Films that contain aluminium: density of states near the Fermi level and work function

For 18 films that contain aluminium, the density of states near the Fermi level and work function given here were computed at the r2SCAN level using the unnamed plane-wave code.

| crystal | crystal structure | film | DOS within 0.2 eV of the Fermi level (states/eV per atom) | work function (eV) |
|---|---|---|---|---|
| AlPd8(001) | – | 8 Å, Al at the surface | 1.111 | 5.0 |
| Al2NiRu(110) | P4/mmm | 4.2 Å | 0.744 | 4.8 |
| TiAl2(100) | Cmmm | 7.9 Å | 0.674 | 4.2 |
| CrAl(100) | P4/nmm | 11.9 Å | 0.603 | 4.3 |
| Ba5CaAl4Si4(010) | – | 10 Å, Ca at the surface | 0.589 | 2.8 |
| TaAlCo2(110) | Heusler | 6.2 Å | 0.584 | 4.6 |
| Al4Ni5Cu(110) | P4/mmm | 6.1 Å | 0.571 | 4.8 |
| Nb2Al3Ni(10-10) | P6_3/mmc | 13.3 Å | 0.507 | 4.1 |
| Al4CoIr2(0001) | R-3m | 13.3 Å | 0.506 | 4.5 |
| Ti3Ta2AlC3(11-20) | – | 9 Å, Al at the surface | 0.478 | 3.8 |
| Sc2AlSi2(100) | P4/mbm | 13.1 Å | 0.439 | 3.6 |
| AlCu3Pt4(100) | I4/mmm | 5.9 Å | 0.424 | 5.1 |
| Al3CoRhRu(010) | Amm2 | 10.3 Å | 0.404 | 4.8 |
| AlWO4(010) | P2_1/c | 9.0 Å | 0.399 | 4.8 |
| AlAs(001) | rock salt | 10.5 Å | 0.359 | 5.0 |
| AlRh(110) | CsCl type | 17.0 Å | 0.275 | 5.0 |
| Al2Cu(100) | – | 9 Å, Al at the surface | 0.266 | 4.1 |
| AlCu(11-20) | WC type | 13.8 Å | 0.233 | 4.2 |

Among the crystals listed, AlCu3Pt4(100) has the largest work function, at 5.1 eV, while Ba5CaAl4Si4(010) has the smallest, at 2.8 eV. The work function and the density of states near the Fermi level appear to be unrelated for the crystals considered here.